This section reports calculated values of the surface energy and work function for 11 films that contain nitrogen. All calculations were carried out in CP2K 2026.2 at the PBE level.

```
crystal        crystal structure    film  surface energy (J/m²)  work function (eV)
YIn2N3(001)                 Immm   5.0 Å                   1.88               4.907
Ta2VCN2(010)                Amm2   4.5 Å                   3.23               4.090
WN2(11-20)              P6_3/mmc   5.9 Å                   3.33               3.926
NbN(11-20)             NiAs type  10.4 Å                   2.53               3.778
Hf2TiN3(001)                Immm   4.7 Å                   3.06               3.691
ZrHfN(010)                  Cmmm  15.4 Å                   2.13               3.206
Ti2N(100)                 rutile  12.4 Å                   2.78               3.069
Ti2NbCN2(001)               Immm   9.1 Å                   2.38               3.021
Ti4NbN5(100)                I4/m  10.2 Å                   1.71               2.968
ZrTiNbN3(010)               Imm2   4.4 Å                   1.26               2.698
NaYZnN2(100)                I4mm   3.5 Å                   0.78               1.795
```

The highest surface energy in the table belongs to WN2(11-20) (3.33 J/m²), whereas the lowest surface energy is found for NaYZnN2(100) (0.78 J/m²). In general, the work function is larger where the surface energy is higher. The trend does not hold for all pairs. The surface energy of Hf2TiN3(001) is higher than that of YIn2N3(001) (3.06 J/m² against 1.88 J/m²), but its work function is smaller (3.691 eV against 4.907 eV).